The following table covers 13 crystals of space group Fm-3m that contain arsenic. The volume per atom and density given there were calculated in VASP 6.6.1 with PBE. Unlike the other columns, the mean atomic mass is taken from the formula rather than from the calculations. As a rule, PBE overestimates volumes a little, so the densities it gives are slightly below the measured values.

```
crystal  mean atomic mass (u)  volume per atom (Å³)  density (g/cm³)
Co3As                      63                 11.77              8.9
RuAs3                      81                 16.53              8.2
As7O                       68                 17.65              6.4
SiAs3                      63                 18.07              5.8
Au3As                     166                 18.51             14.9
AuAs3                     105                 19.04              9.2
Ga7As                      70                 19.17              6.1
ZrAs3                      79                 19.44              6.7
Sc3As                      52                 20.10              4.3
InAs3                      85                 20.83              6.8
BaAs7                      83                 22.37              6.1
Sc7As                      49                 22.67              3.6
TiNbAs6                    74                 30.15              4.1
```

There is a general tendency for the density to be higher where the mean atomic mass is higher. For BaAs7 and Co3As the tendency is reversed. The mean atomic mass is 83 u for BaAs7 and 63 u for Co3As, while the density is 6.1 g/cm³ and 8.9 g/cm³, so that the density of BaAs7 is lower despite its higher mean atomic mass. BaAs7 is less dense than Co3As even though its atoms are heavier. The reason is that they take up more room, with a volume per atom of 22.37 Å³ against 11.77 Å³. The density is highest for Au3As and lowest for Sc7As, at 14.9 g/cm³ and 3.6 g/cm³.